## Crystals of space group Cm that contain arsenic compared by lattice parameters b

LAK calculations in VASP 6.6.1 gave the lattice parameters b listed here for 7 crystals of space group Cm that contain arsenic. Mean atomic mass comes from the formula, not from the calculations.

```
crystal,b (Å),mean atomic mass (u)
Ga4As3P,4.019,66.83
Al4As3P,4.001,45.46
In2AsP,4.302,83.88
Al3GaSb3As,4.335,73.86
AlGaIn4As2P4,4.154,69.14
In4As3P,4.346,89.38
AlGaIn4As6,4.278,83.79
```

The largest lattice parameter b belongs to In4As3P (4.346 Å), the smallest to Al4As3P (4.001 Å). Broadly, lattice parameter b and mean atomic mass rise together, so a larger lattice parameter b usually means a higher mean atomic mass. Al3GaSb3As goes against this: its lattice parameter b is larger than that of In2AsP (4.335 Å against 4.302 Å), yet its mean atomic mass is lower (73.86 u against 83.88 u).